**Crystals that contain copper: density and elastic constant C33**

We consider 13 crystals that contain copper. Their density and elastic constant C33, given in the table, are results of EAM calculations carried out in LAMMPS.

```
crystal       structure  density (g/cm³)  C33 (GPa)
Al2Cu3Pt3          R-3m            13.12      270.9
NiCuPt             P3m1            14.35      251.1
Co3NiCu4         P4/mmm             8.91      185.8
Co2NiCu4Pt         P4mm            11.00      174.7
Al2CuPt2           P3m1            10.89      158.2
Al2Cu2Au3Pd2       P3m1            11.65      175.6
FeCu3            P4/mmm             8.61      149.0
TaAl10Cu            R-3             4.33      116.4
TaAl6Cu          P4/mmm             5.27       93.4
Ni2Cu4Pt            R3m            11.32      254.5
CoCuAg             P3m1             9.31      219.0
CoCu2Ag2            R3m             9.40      206.4
CoCu9Pt2         P4/mmm            12.07      187.6
```

The density ranges from 4.33 g/cm³ for TaAl10Cu to 14.35 g/cm³ for NiCuPt. In most cases, the crystals whose elastic constant C33 is higher are also those whose density is higher. The tendency does not hold in every case. Compare CoCuAg and Al2Cu2Au3Pd2: the former has the higher elastic constant C33 (219.0 GPa against 175.6 GPa), but its density is lower (9.31 g/cm³ against 11.65 g/cm³). Grouping the table, we obtain a mean density of 12.12 g/cm³ for the 6 crystals that contain platinum and of 8.21 g/cm³ for all others.